Calculated volume per atom, density and band gap for crystals that contain zinc

The volume per atom, density and band gap of 10 crystals that contain zinc were computed in VASP at the PBEsol level and are listed here. No calculation enters the mean atomic mass, which the formula alone fixes.

```
crystal     structure  mean atomic mass (u)  volume per atom (Å³)  density (g/cm³)  band gap (eV)
TiZnRh2        P4/mmm                 79.77                  13.6            9.743           0.00
MgZn2InPt2       Imm2                110.01                  16.2           11.265           0.00
Mn6ZnAgC2      P4/mmm                 52.69                  11.5            7.636           0.00
Zn3Ag5             Pm                 91.94                  15.6            9.785           0.00
ZnSiAs2          P3m1                 60.83                  21.6            4.666           0.00
MnZnSe2          P3m1                 69.56                  23.5            4.909           0.22
CaZnGe2O6      P4/mmm                 34.67                  10.2            5.640           0.96
CaZn2O3            C2                 36.47                  13.3            4.541           1.64
TiZn2SiO6          R3                 30.27                   9.3            5.401           2.63
Sr2ZnWO6       P2_1/c                 52.05                  12.4            6.944           3.01
```

The volume per atom ranges from 9.3 Å³ for TiZn2SiO6 to 23.5 Å³ for MnZnSe2. Where the mean atomic mass is higher, the volume per atom is usually larger too. Compare TiZnRh2 with ZnSiAs2: the mean atomic mass is 79.77 u against 60.83 u, while the volume per atom is 13.6 Å³ against 21.6 Å³, so TiZnRh2 has the smaller volume per atom despite the higher mean atomic mass.